This table contains 17 crystals of the CsCl type together with their product of resistivity and mean free path, lattice parameter a, formation energy and Drude plasma energy. None of the values were taken from elsewhere, since I calculated all of them with r2SCAN in the unnamed plane-wave code.

| crystal | resistivity × mean free path (×10⁻¹⁶ Ω m²) | a (Å) | formation energy (eV/atom) | Drude plasma energy (eV) |
|---|---|---|---|---|
| TiOs | 22.0 | 3.081 | -0.8134 | 4.197 |
| AlCo | 19.3 | 2.823 | -0.5451 | 3.817 |
| BaZn | 13.6 | 4.080 | -0.1555 | 4.957 |
| YCu | 11.3 | 3.463 | -0.2445 | 5.356 |
| ScAg | 9.9 | 3.414 | -0.2875 | 5.369 |
| CdAg | 9.0 | 3.343 | -0.0640 | 9.326 |
| MgAu | 8.8 | 3.270 | -0.6081 | 8.991 |
| ScPt | 7.5 | 3.285 | -1.3218 | 7.461 |
| AlNi | 7.3 | 2.863 | -0.6772 | 7.302 |
| ZnCu | 7.1 | 2.919 | -0.1026 | 9.892 |
| TaMo | 6.9 | 3.215 | -0.1953 | 8.036 |
| NbMo | 6.5 | 3.219 | -0.1343 | 8.350 |
| VMo | 6.2 | 3.057 | -0.1326 | 7.894 |
| ReW | 5.1 | 3.131 | 0.0665 | 8.755 |
| NiMo | 5.1 | 2.972 | 0.3471 | 6.607 |
| TaV | 4.0 | 3.155 | 0.0256 | 8.163 |
| ZrMo | 4.0 | 3.333 | 0.1094 | 8.542 |

- The lattice parameter a ranges from 2.823 Å for AlCo to 4.080 Å for BaZn.
- As far as this table shows, the lattice parameter a does not follow the product of resistivity and mean free path in any obvious way.
- I also looked at the series VMo 3.057 Å, NbMo 3.219 Å, TaMo 3.215 Å. Here a single element is replaced by the next one down its group, but the lattice parameter a goes up at some steps and down at others.